### Computed mean nearest-neighbour distance and lattice parameter c across crystals with the wurtzite structure

Calculations with vdW-DF-cx in SIESTA 5.4.2 provided the mean nearest-neighbour distance and lattice parameter c of 13 crystals with the wurtzite structure, which are summarized in the table below.

<table>
<tr><th>crystal</th><th>mean nearest-neighbour distance (Å)</th><th>c (Å)</th></tr>
<tr><td>LiI</td><td>2.797</td><td>7.421</td></tr>
<tr><td>GaSb</td><td>2.676</td><td>7.191</td></tr>
<tr><td>InP</td><td>2.570</td><td>6.891</td></tr>
<tr><td>MgSe</td><td>2.598</td><td>6.856</td></tr>
<tr><td>CdS</td><td>2.541</td><td>6.765</td></tr>
<tr><td>LiBr</td><td>2.565</td><td>6.723</td></tr>
<tr><td>CuSe</td><td>2.371</td><td>6.715</td></tr>
<tr><td>BeTe</td><td>2.441</td><td>6.570</td></tr>
<tr><td>GaP</td><td>2.378</td><td>6.393</td></tr>
<tr><td>InN</td><td>2.183</td><td>5.788</td></tr>
<tr><td>BP</td><td>1.974</td><td>5.331</td></tr>
<tr><td>SiC</td><td>1.897</td><td>5.085</td></tr>
<tr><td>AlN</td><td>1.900</td><td>5.014</td></tr>
</table>

There is a general tendency for the mean nearest-neighbour distance to be larger in crystals whose lattice parameter c is larger. Against this trend, InP has a larger lattice parameter c than MgSe (6.891 Å versus 6.856 Å), and still the mean nearest-neighbour distance of InP is smaller: 2.570 Å against 2.598 Å.